Here are 11 phosphorus-doped crystals. We calculated their substitution energy and maximum gap near the Fermi level with PBE+D3(BJ), using VASP.

```
crystal    crystal structure                                                                defect  substitution energy (eV)  max. gap near the Fermi level (eV)
MoS2                P6_3/mmc  P-doped, +0.75% biaxial strain in the (0001) plane, cell of 24 atoms                      1.71                                 0.4
HfSnO4                 P-3m1                                             P-doped, cell of 24 atoms                      4.70                                 1.5
W2TeS3                  P3m1                                             P-doped, cell of 24 atoms                      1.50                                 0.2
SbSeI                   Pnma                                             P-doped, cell of 24 atoms                      1.66                                 1.1
WMoS4                    R3m                                             P-doped, cell of 24 atoms                      1.68                                 0.6
Al4TeSeS2               P3m1                                             P-doped, cell of 32 atoms                      1.93                                 0.6
Hf4SeS7                 P3m1                                             P-doped, cell of 36 atoms                      2.74                                 0.6
Mo2TeSe2S               P3m1                                             P-doped, cell of 36 atoms                      0.14                                 0.3
BiSb3Te6                 R3m                                             P-doped, cell of 30 atoms                      0.89                                 0.2
Bi3SbTe6                 R3m                                             P-doped, cell of 30 atoms                      1.20                                 0.2
WSeS                    C2/m                                             P-doped, cell of 24 atoms                      1.75                                 0.6
```

Now compare the maximum gap near the Fermi level with the substitution energy. A larger maximum gap near the Fermi level mostly comes with a higher substitution energy. The trend isn't perfect. Compare P-doped SbSeI with P-doped Al4TeSeS2. Maximum gap near the Fermi level: 1.1 eV and 0.6 eV. Substitution energy: 1.66 eV and 1.93 eV. So P-doped SbSeI has the larger maximum gap near the Fermi level, but its substitution energy is lower. One more case is P-doped Mo2TeSe2S against P-doped W2TeS3. The maximum gap near the Fermi level goes 0.3 eV for P-doped Mo2TeSe2S and 0.2 eV for P-doped W2TeS3. The substitution energy goes 0.14 eV for P-doped Mo2TeSe2S and 1.50 eV for P-doped W2TeS3. So P-doped Mo2TeSe2S has the larger maximum gap near the Fermi level, but its substitution energy is lower. For the substitution energy, the two ends are P-doped HfSnO4 at 4.70 eV and P-doped Mo2TeSe2S at 0.14 eV. A note on the defects. They are neutral. The energies refer to exchange of atoms with the pure elements.